### Computed volume per atom and density for crystals that contain sulfur

The table below collects the volume per atom and density for 12 crystals that contain sulfur, computed with LDA in VASP. As for the mean atomic mass, that's read straight off the formula rather than computed.

```
crystal     structure  volume per atom (Å³)  density (g/cm³)  mean atomic mass (u)
Zn5Se2S3          R3m                 19.85             4.86                  58.1
OsS2             Pnnm                 15.18             9.28                  84.8
ScGe2SbS5        P3m1                 20.22             4.31                  52.5
ZnHg3S4         P-43m                 23.11             7.14                  99.4
HfS2           P2_1/c                 18.95             7.09                  80.9
LiYS2O8          Amm2                 11.19             3.56                  24.0
Al2Cu2Se3S         C2                 19.96             4.68                  56.3
Pt3SnS4          Pmmm                 19.75             8.75                 104.0
GaS          P6_3/mmc                 20.64             4.09                  50.9
Mg8S3O5            C2                 15.47             2.49                  23.2
Pt2TeSe2S        P3m1                 20.08             9.75                 118.0
HfS2         fluorite                 18.99             7.07                  80.9
```

As for mean atomic mass and volume per atom, I can't see a clear link between them in these numbers. If we look down the volume per atom column, ZnHg3S4 has the largest volume per atom, 23.11 Å³, while LiYS2O8 has the smallest volume per atom, 11.19 Å³.